The densities shown below were computed for 11 crystals of three elements using PBE in the unnamed code. The mean atomic mass simply reflects the formula of each crystal and is not a calculated result.

| crystal | structure | density (g/cm³) | mean atomic mass (u) |
|---|---|---|---|
| Na4AlO | P4/mcc | 1.7 | 22.5 |
| Sr2MgAl3 | P6/mmm | 2.5 | 46.7 |
| K4CuPb | P6/mmm | 2.9 | 71.2 |
| Cs2B4H | P4/mmm | 4.1 | 44.3 |
| Ga4As3P | P-43m | 4.8 | 66.8 |
| GeSn2Te4 | C2/m | 6.0 | 117.2 |
| Y2ScAu | P-3m1 | 6.2 | 104.9 |
| Zr3ZnN2 | P-62m | 6.4 | 61.2 |
| CdHg2Se3 | P3m1 | 6.8 | 125.1 |
| MgHgO2 | P-4m2 | 7.1 | 64.2 |
| Zr3W4Se | P4mm | 12.1 | 136.0 |

In most cases, a crystal with a higher density than another also has a higher mean atomic mass. Among the departures from this tendency is MgHgO2. Its density of 7.1 g/cm³ exceeds the 6.0 g/cm³ of GeSn2Te4, whereas its mean atomic mass (64.2 u) is lower than the 117.2 u found for GeSn2Te4.

Although the atoms of GeSn2Te4 are heavier, it is the less dense of the two because they take up more room, with a volume per atom of 32.2 Å³ against 15.0 Å³ for MgHgO2. Since density is the mean atomic mass divided by the volume per atom, this larger volume accounts for the result. In terms of density, the table spans from Na4AlO, at 1.7 g/cm³, up to Zr3W4Se, at 12.1 g/cm³.